The band gaps of crystals that contain lead

The values in the table come from LDA calculations in CP2K and give the band gaps of 13 crystals that contain lead. A relaxation with r2SCAN+rVV10 provides the crystal structures used here. The mean atomic mass in the table is not a result of the calculations but follows from the formula.

| crystal | mean atomic mass (u) | band gap (eV) |
|---|---|---|
| HgPbSe2 (P-6m2) | 141 | 0.00 |
| Pb4TeSeS2 (Pm) | 137 | 0.39 |
| CdPbSe2 (P-6m2) | 119 | 0.00 |
| GePb6C5 (P3m1) | 115 | 0.00 |
| PbO (P4/nmm) | 112 | 1.49 |
| ZnPbSe2 (P-6m2) | 108 | 0.37 |
| MgPbSe2 (P-6m2) | 97 | 0.00 |
| CdGePb2O4 (I4mm) | 83 | 0.67 |
| CdCuPb2O4 (I4mm) | 82 | 0.00 |
| Pb3SeO6 (Cmcm) | 80 | 1.96 |
| MgCdPb2O4 (P4mm) | 77 | 1.00 |
| MgCdPb2O4 (I4mm) | 77 | 0.17 |
| ZnCdPbO3 (P4mm) | 72 | 0.00 |

For the crystals that contain oxygen, 7 in number, the mean band gap is 0.76 eV, while the remaining crystals average 0.13 eV. Across the table, the mean atomic mass gives no clear indication of the band gap.